# Calculated maximum gap near the Fermi level and maximum atomic spin moment of nickel-doped crystals

Each row of the table corresponds to one of 10 nickel-doped crystals and gives its maximum gap near the Fermi level and maximum atomic spin moment. The values were calculated with PBEsol using Quantum ESPRESSO 7.5.

```
crystal     crystal structure                      defect  max. gap near the Fermi level (eV)  max. spin moment of an atom (μB)
LiMnF3                    R-3  Ni-doped, cell of 40 atoms                                 0.9                              4.09
KMnF3        cubic perovskite  Ni-doped, cell of 40 atoms                                 1.1                              4.05
K3Ta3B2O12              P-62m  Ni-doped, cell of 40 atoms                                 1.1                              1.58
MgZn3O4                 I-42m  Ni-doped, cell of 32 atoms                                 0.4                              1.48
Mg2Zn3O5                 Imm2  Ni-doped, cell of 30 atoms                                 0.6                              1.47
LiHf2BiO6                  R3  Ni-doped, cell of 40 atoms                                 0.8                              0.99
Rh2O3                    R-3c  Ni-doped, cell of 40 atoms                                 0.4                              0.98
Li3AlGa2O6               C2/m  Ni-doped, cell of 48 atoms                                 0.6                              0.89
AlF3                     R-3c  Ni-doped, cell of 32 atoms                                 5.0                              0.81
NaCuO                  I4/mmm  Ni-doped, cell of 36 atoms                                 0.7                              0.74
```

Among the crystals listed, the largest maximum atomic spin moment belongs to Ni-doped LiMnF3 (4.09 μB) and the smallest maximum atomic spin moment to Ni-doped NaCuO (0.74 μB). In this table, the maximum atomic spin moment and the maximum gap near the Fermi level show no clear relation to each other. The 7 crystals that contain oxygen have a mean maximum atomic spin moment of 1.16 μB, compared with 2.98 μB for the rest.